Results for crystals that contain indium: mean nearest-neighbour distance, longitudinal speed of sound and transverse speed of sound

The table lists mean nearest-neighbour distance, longitudinal speed of sound and transverse speed of sound for 9 crystals that contain indium, calculated with PET-OMat-S in UPET 0.3.1.

| crystal | mean nearest-neighbour distance (Å) | longitudinal speed of sound (km/s) | transverse speed of sound (km/s) |
|---|---|---|---|
| InAg3 (Cu3Au type) | 2.9952 | 3.1 | 1.13 |
| InBi (P4/nmm) | 3.1698 | 2.5 | 1.15 |
| In4CoPd (P4/mmm) | 2.7134 | 3.6 | 1.55 |
| Ga2In2Te5S (Cm) | 2.6326 | 2.6 | 1.58 |
| In8As5P3 (Amm2) | 2.6208 | 4.2 | 2.34 |
| HfInN2 (P4/mmm) | 2.3158 | 5.0 | 2.41 |
| AlInCdO4 (R3m) | 2.0167 | 5.8 | 2.70 |
| Al7In2Ni6 (R3) | 2.4560 | 6.2 | 3.60 |
| Al2GaIn2N5 (R3m) | 1.9665 | 7.0 | 3.93 |

InBi has the largest mean nearest-neighbour distance (3.1698 Å), Al2GaIn2N5 the smallest (1.9665 Å). As a rule, though not without exceptions, a crystal with a larger mean nearest-neighbour distance has a lower transverse speed of sound. InBi and InAg3 run against this: InBi has the larger mean nearest-neighbour distance (3.1698 Å against 2.9952 Å), yet its transverse speed of sound is higher, 1.15 km/s against 1.13 km/s. Whether every crystal here can actually be made is not settled by calculations of this kind. Some are known only on paper.